# Computed transverse speed of sound and formation energy of selected crystals that contain indium

This table collects calculated transverse speed of sound and formation energy for 7 crystals that contain indium. The calculations were carried out in CP2K 2026.2 with PBE.

| crystal | transverse speed of sound (km/s) | formation energy (eV/atom) |
|---|---|---|
| LiIn2Ru (Heusler) | 2.21 | -0.128 |
| Al2InSb3 (P3m1) | 2.38 | -0.156 |
| GaIn2Sb2As (Imm2) | 2.08 | -0.162 |
| Al2GaInSb4 (I-42m) | 2.38 | -0.166 |
| Al2InAs2N (I-4m2) | 2.75 | -0.314 |
| YAl2InN4 (P-42m) | 3.46 | -0.935 |
| Sc3In2N5 (I4/mmm) | 4.48 | -1.048 |

On the whole, crystals with a higher formation energy have a lower transverse speed of sound, although the pattern is not perfect. LiIn2Ru and GaIn2Sb2As are a case where the tendency fails, since LiIn2Ru has the higher formation energy (-0.128 eV/atom compared with -0.162 eV/atom) but a transverse speed of sound that is higher (2.21 km/s compared with 2.08 km/s).